### Table of mean nearest-neighbour distance and lattice parameter c for crystals of the NiAs type

Calculations with HSE06 in the unnamed plane-wave code gave the mean nearest-neighbour distance and lattice parameter c of 17 crystals of the NiAs type. These values are collected in the table.

| crystal | mean nearest-neighbour distance (Å) | c (Å) |
|---|---|---|
| TiSi | 2.650 | 8.298 |
| NbTe | 2.791 | 7.373 |
| HfS | 2.606 | 7.065 |
| NbSe | 2.622 | 6.962 |
| MgTe | 2.966 | 6.839 |
| TiSn | 2.803 | 6.644 |
| NbS | 2.506 | 6.596 |
| MoP | 2.440 | 6.399 |
| TiGe | 2.610 | 6.362 |
| CrP | 2.293 | 5.941 |
| TaN | 2.201 | 5.609 |
| AuBi | 2.898 | 5.597 |
| AuSn | 2.835 | 5.582 |
| PdPb | 2.804 | 5.563 |
| NbN | 2.196 | 5.545 |
| AuSi | 2.627 | 5.474 |
| CoSn | 2.552 | 5.343 |

Knowing the mean nearest-neighbour distance of a crystal in this table says little about its lattice parameter c. The mean nearest-neighbour distance is almost equal for TiSi (2.650 Å) and AuSi (2.627 Å). The lattice parameter c is not: 8.298 Å for TiSi, 5.474 Å for AuSi.

The series NbS 2.506 Å, NbSe 2.622 Å, NbTe 2.791 Å replaces one element by the next one down its group. The mean nearest-neighbour distance climbs with every replacement. The mean nearest-neighbour distance ranges from 2.196 Å for NbN to 2.966 Å for MgTe.